For 7 crystals of space group P-6, the net spin moments per atom given below were calculated with PBE in GPAW. The mean atomic mass is not a calculated result but follows directly from the chemical formula.

| crystal | mean atomic mass (u) | net moment per atom (μB) |
|---|---|---|
| NbVCrN3 | 39.6 | 0.224 |
| Ti3Co3Si2Ge | 49.9 | 0.047 |
| Fe6AsP2 | 52.4 | 1.023 |
| TaCrN2 | 65.2 | 0.286 |
| CrWO2 | 67.0 | 0.767 |
| Ba2MnS3 | 71.0 | 0.833 |
| Ru4GePb | 114.0 | 0.097 |

The smallest net spin moment per atom, 0.047 μB, belongs to Ti3Co3Si2Ge, and the largest, 1.023 μB, to Fe6AsP2. Between the mean atomic mass and the net spin moment per atom of these crystals there is no clear connection.